**The maximum atomic spin moment and density of states near the Fermi level of crystals of two elements**

This table lists the maximum atomic spin moment and density of states near the Fermi level of 7 crystals of two elements. All values were calculated with vdW-DF in SIESTA. The structures used here were not relaxed with the same method. They had been relaxed with PBE first.

| crystal | max. spin moment of an atom (μB) | DOS within 0.2 eV of the Fermi level (states/eV per atom) |
|---|---|---|
| CrNi3 (R-3m) | 0.330 | 1.561 |
| TiCo (CsCl type) | 0.760 | 1.063 |
| MnCo3 (Pmmm) | 1.425 | 1.602 |
| CrCo3 (R-3m) | 1.562 | 1.489 |
| Co5Ir (Amm2) | 1.724 | 1.100 |
| FePd3 (Pmmn) | 3.318 | 0.613 |
| FePd3 (Cu3Au type) | 3.352 | 0.842 |

A rough rule holds in this set. A higher density of states near the Fermi level tends to come with a smaller maximum atomic spin moment. Treat it as a tendency only. Not every pair follows the trend. For CrCo3 the density of states near the Fermi level is 1.489 states/eV per atom and the maximum atomic spin moment is 1.562 μB. For TiCo they are 1.063 states/eV per atom and 0.760 μB. So CrCo3 has the higher density of states near the Fermi level, but its maximum atomic spin moment is larger. Which crystal has the largest maximum atomic spin moment? It is FePd3 (Cu3Au type), at 3.352 μB. The smallest belongs to CrNi3, at 0.330 μB.